### Elastic constant C33, density and Poisson's ratio for a set of crystals of space group P4/mmm

This table gives the elastic constant C33, density and Poisson's ratio for 11 crystals of space group P4/mmm. The values come from calculations with SevenNet-0, done in SevenNet.

| crystal | C33 (GPa) | density (g/cm³) | Poisson's ratio |
|---|---|---|---|
| CaCuS2 | 68.0 | 3.46 | 0.3685 |
| NaBi | 34.5 | 6.61 | 0.3470 |
| Cs2LuTa2O8 | 66.0 | 6.71 | 0.3324 |
| HfTiPC | 459.1 | 7.64 | 0.2610 |
| Mn2FeCo | 133.6 | 8.29 | 0.2445 |
| MnCoNi6 | 237.2 | 8.77 | 0.3427 |
| TaAlCo2 | 240.7 | 10.39 | 0.4073 |
| Fe3Co2Pt | 209.7 | 10.92 | 0.3154 |
| NbW3 | 335.2 | 16.13 | 0.4213 |
| NiPt2Ru | 287.4 | 16.29 | 0.3576 |
| NiPt2W | 358.4 | 18.08 | 0.3629 |

The table shows a link between the two properties. A higher elastic constant C33 mostly comes with a higher density. The tendency fails for HfTiPC and Fe3Co2Pt. Of the two, HfTiPC has the higher elastic constant C33, with 459.1 GPa against 209.7 GPa. But the density of HfTiPC is lower: 7.64 g/cm³ against 10.92 g/cm³. Of all crystals in the table, HfTiPC has the highest elastic constant C33, at 459.1 GPa. The lowest elastic constant C33 belongs to NaBi, at 34.5 GPa.